Below are 8 crystals of two elements with their Poisson's ratio and Fermi velocity, each calculated with r2SCAN using the unnamed code.

```
crystal   structure  Poisson's ratio  mean Fermi velocity (×10⁵ m/s)
TaB2         P6/mmm            0.230                             9.1
LiLu      CsCl type            0.235                             3.8
HfAl2        P6/mmm            0.251                             6.4
SnAs      rock salt            0.285                            15.3
TaGe      rock salt            0.304                             6.2
ScRu      CsCl type            0.333                             5.9
NiW3     Cu3Au type            0.370                             5.5
NiSi2        I4/mmm            0.388                             7.1
```

The table reveals no clear link between the Fermi velocity and the Poisson's ratio. The table places SnAs at the top in Fermi velocity with 15.3 ×10⁵ m/s and LiLu at the bottom with 3.8 ×10⁵ m/s.